# Computed lattice parameter a, density and Fermi velocity for crystals of space group Fm-3m

The table below collects the lattice parameter a, density and Fermi velocity for 9 crystals of space group Fm-3m, computed with r2SCAN-L in VASP.

```
crystal  a (Å)  density (g/cm³)  mean Fermi velocity (×10⁵ m/s)
Ni3Sn     5.90             9.53                           4.628
TiCu3     5.90             7.70                           3.248
Pd3Sn     6.40            11.07                           8.245
Si3Sn     6.65             4.59                          12.360
Ag3Sn     6.78             9.43                          11.377
YMg3      7.24             2.83                           6.449
CaMg3     7.38             1.87                           6.287
LaMg3     7.44             3.42                           5.810
SrMg3     7.61             2.42                           5.346
```

There's a trend here: go to a higher density and the lattice parameter a tends to be smaller. One exception is Pd3Sn against TiCu3: Pd3Sn has the higher density (11.07 g/cm³ against 7.70 g/cm³), yet its lattice parameter a is larger, 6.40 Å against 5.90 Å.

Nothing in the table has a density above that of Pd3Sn, 11.07 g/cm³, or below that of CaMg3, 1.87 g/cm³. On average, the 4 crystals that contain magnesium come to a density of 2.63 g/cm³, while the remaining crystals average 8.46 g/cm³.